### Calculated Young's modulus and elastic constant C44 of crystals of three elements

Below are the Young's modulus and elastic constant C44 of 8 crystals of three elements, obtained from PET-OMat-S+D3(BJ) calculations in UPET.

| crystal | structure | Young's modulus (GPa) | C44 (GPa) |
|---|---|---|---|
| BaPb2P2 | P-3m1 | 27 | 25.28 |
| MgCd2Te3 | I-4m2 | 30 | 16.13 |
| Mg3TeSe2 | I-4m2 | 35 | 17.90 |
| Bi2TeSe | P3m1 | 48 | 28.16 |
| VSnS4 | P3m1 | 50 | 7.21 |
| AlInS3 | R3c | 89 | 28.83 |
| Al6TeO12 | R-3 | 292 | 145.69 |
| TaVO4 | R-3m | 310 | 158.08 |

The Young's modulus ranges from 27 GPa for BaPb2P2 to 310 GPa for TaVO4. Ordered by Young's modulus, the crystals fall roughly into the same order of elastic constant C44. VSnS4 is an exception: its Young's modulus is higher than that of BaPb2P2 (50 GPa against 27 GPa), yet its elastic constant C44 is lower (7.21 GPa against 25.28 GPa).